### Formation energies across a set of crystals of space group P3m1

We calculated the formation energies of 7 crystals of space group P3m1 with r2SCAN, using GPAW. The results are shown in the table below. The mean atomic mass in the table comes from the formula of each crystal, not from the calculations.

| crystal | formation energy (eV/atom) | mean atomic mass (u) |
|---|---|---|
| ZnSnN2 | 0.0257 | 53.03 |
| MgCd2Se2S | -0.9520 | 73.19 |
| Ga3BAs4 | -0.1975 | 64.96 |
| Ni7Si2Ge2 | -0.3000 | 55.66 |
| Si2GeSnC2 | 0.4651 | 45.26 |
| HfSi5Ge3C3 | 0.2008 | 47.74 |
| GeC5 | 0.7710 | 22.11 |

Comparing any two crystals in the table, the one with the higher mean atomic mass will usually have the lower formation energy. This is a general pattern rather than a rule without exceptions. We can see an exception when we compare Ga3BAs4 with Ni7Si2Ge2. Ga3BAs4 has the higher mean atomic mass (64.96 u against 55.66 u), and yet its formation energy of -0.1975 eV/atom is higher than the -0.3000 eV/atom of Ni7Si2Ge2.